Results for crystals of space group P2_1/m: volume per atom, maximum zone-centre phonon frequency without LO shift and density

This table holds calculated volume per atom, maximum zone-centre phonon frequency without LO shift and density for 9 crystals of space group P2_1/m, obtained with PBEsol in the unnamed code.

| crystal | volume per atom (Å³) | max. phonon at Γ, no LO shift (cm⁻¹) | density (g/cm³) |
|---|---|---|---|
| AgMo | 15.99 | 229 | 10.583 |
| Hf2GeN4 | 14.55 | 880 | 7.919 |
| SrAgBiSe3 | 26.47 | 161 | 6.706 |
| GeSn2N4 | 15.16 | 834 | 5.728 |
| La2Si2O7 | 14.62 | 1001 | 4.605 |
| BaTiO3 | 17.46 | 813 | 4.437 |
| Y2Si2O7 | 12.73 | 1027 | 4.102 |
| SrTiO3 | 16.12 | 833 | 3.781 |
| Sc2Si2O7 | 11.13 | 1035 | 3.501 |

Sc2Si2O7 had the highest maximum zone-centre phonon frequency without LO shift, 1035 cm⁻¹, and SrAgBiSe3 the lowest, 161 cm⁻¹. A larger volume per atom tended to go with a lower maximum zone-centre phonon frequency without LO shift. La2Si2O7 and Hf2GeN4 went against this. La2Si2O7 had the larger volume per atom, 14.62 Å³ against 14.55 Å³, but its maximum zone-centre phonon frequency without LO shift, 1001 cm⁻¹, was higher than the 880 cm⁻¹ of Hf2GeN4. AgMo and SrTiO3 had nearly the same volume per atom, 15.99 Å³ and 16.12 Å³, but clearly different maximum zone-centre phonon frequency without LO shift: 229 cm⁻¹ against 833 cm⁻¹. The series Sc2Si2O7 1035 cm⁻¹, Y2Si2O7 1027 cm⁻¹, La2Si2O7 1001 cm⁻¹ differed in one element only, taken down a group, and the maximum zone-centre phonon frequency without LO shift fell throughout. The mean maximum zone-centre phonon frequency without LO shift was 942 cm⁻¹ for the 5 crystals that contain oxygen, against 526 cm⁻¹ for the rest.